### Elastic constant C44 and density of states near the Fermi level for a set of crystals of space group Fm-3m

Calculations with PBEsol in the unnamed plane-wave code were carried out for 15 crystals of space group Fm-3m. The table gives the resulting elastic constant C44 and density of states near the Fermi level.

| crystal | C44 (GPa) | DOS within 0.2 eV of the Fermi level (states/eV per atom) |
|---|---|---|
| AlPd7 | 88 | 1.3 |
| Pt7Sb | 52 | 1.1 |
| Y6Al2C | 50 | 0.7 |
| BaSr3 | 13 | 1.4 |
| Cs2WCl6 | 7 | 1.3 |
| Cu7Rh | 92 | 0.5 |
| In2Ni6C | 69 | 0.7 |
| Ba2RuSnO6 | 83 | 0.4 |
| Ni7Pd | 138 | 1.6 |
| Cu7Au | 87 | 0.3 |
| Ca6PbBiN2 | 46 | 0.5 |
| Mg2Sc6O | 58 | 1.1 |
| Ba2AlOsSe6 | 19 | 1.0 |
| AlRh7 | 197 | 1.0 |
| Ba2ZrRuO6 | 81 | 0.3 |

AlPd7 and Cu7Au have nearly the same elastic constant C44 (88 GPa and 87 GPa) but clearly different values of the density of states near the Fermi level (1.3 states/eV per atom and 0.3 states/eV per atom). The elastic constant C44 and the density of states near the Fermi level do not appear to be related in any clear way here.